### Values of distance to the site's neighbours and change in volume per atom obtained for tantalum-doped crystals

The following table contains the distance to the site's neighbours and change in volume per atom of 6 tantalum-doped crystals. These values were obtained by calculation with PET-OMat-S, run in UPET.

```
crystal  crystal structure                      defect  mean distance to neighbours (Å)  change in volume (%)
Zr3GeO8              I-42m  Ta-doped, cell of 24 atoms                             1.94                −1.231
GaP            zinc blende  Ta-doped, cell of 32 atoms                             2.42                 1.094
PbSe             rock salt  Ta-doped, cell of 32 atoms                             2.71                −1.925
Fe                     bcc  Ta-doped, cell of 32 atoms                             2.53                 2.035
MoO3             ReO3 type  Ta-doped, cell of 32 atoms                             1.97                 1.188
Ti                     hcp  Ta-doped, cell of 36 atoms                             2.91                 0.096
```

No clear relation between the change in volume per atom and the distance to the site's neighbours was apparent in this table. No crystal in the table exceeded Ta-doped Fe in change in volume per atom (2.035 %), and none fell below Ta-doped PbSe (−1.925 %).